Each of the 12 tin vacancies in the table has its maximum shift of a host atom, defect formation energy and outward shift of the neighbours from a calculation with MACE-MPA-0, run in MACE 0.3.16.

```
crystal      crystal structure                                                defect  max. shift of a host atom (Å)  defect formation energy (eV)  mean outward shift of neighbours (Å)
Co3Sn2S2                  R-3m            Sn vacancy (6-fold site), cell of 27 atoms                          0.154                         1.741                                   0.1
Sn2SeS3                   Imm2   Sn vacancy (next to 4 S and 2 Se), cell of 23 atoms                          1.021                         3.625                                   0.1
SiGe2Sn                     Cm            Sn vacancy (site 3 of 3), cell of 23 atoms                          0.571                         1.544                                  −0.4
Si3Ge3Sn2                   Pm            Sn vacancy (site 1 of 2), cell of 31 atoms                          1.296                         1.444                                  −0.5
SiSn               zinc blende                          Sn vacancy, cell of 31 atoms                          0.355                         2.736                                  −0.4
Si3Sn                     P3m1                          Sn vacancy, cell of 35 atoms                          0.693                         2.134                                  −0.5
SiGeSnN4                  Imma                          Sn vacancy, cell of 27 atoms                          0.490                         5.110                                   0.2
Si9GeSn4                   R3m            Sn vacancy (site 1 of 4), cell of 41 atoms                          0.553                        −0.404                                  −0.5
Si5Sn3                    Amm2  Sn vacancy (next to 3 Si and 1 Sn), cell of 31 atoms                          2.139                         1.638                                  −0.6
SiGeSn2O8                 P2/m                          Sn vacancy, cell of 47 atoms                          0.224                         9.144                                   0.0
Si7Sn                       R3                          Sn vacancy, cell of 31 atoms                          1.747                         2.889                                  −0.5
Sn4Pb2Se3S3                 Pm            Sn vacancy (site 1 of 4), cell of 23 atoms                          0.197                         0.674                                   0.1
```

Crystals with a larger outward shift of the neighbours mostly have a smaller maximum shift of a host atom. The tendency does not hold for the Sn vacancy in Sn2SeS3 and the Sn vacancy in SiSn. The outward shift of the neighbours of the Sn vacancy in Sn2SeS3 is larger (0.1 Å against −0.4 Å), but its maximum shift of a host atom is larger (1.021 Å against 0.355 Å).

The trend also fails for the Sn vacancy in SiGeSnN4 relative to the Sn vacancy in Co3Sn2S2. Although its outward shift of the neighbours is larger (0.2 Å versus 0.1 Å), the Sn vacancy in SiGeSnN4 has a maximum shift of a host atom of 0.490 Å, which is larger than the 0.154 Å of the Sn vacancy in Co3Sn2S2. The largest maximum shift of a host atom belongs to the Sn vacancy in Si5Sn3 (2.139 Å), the smallest maximum shift of a host atom to the Sn vacancy in Co3Sn2S2 (0.154 Å).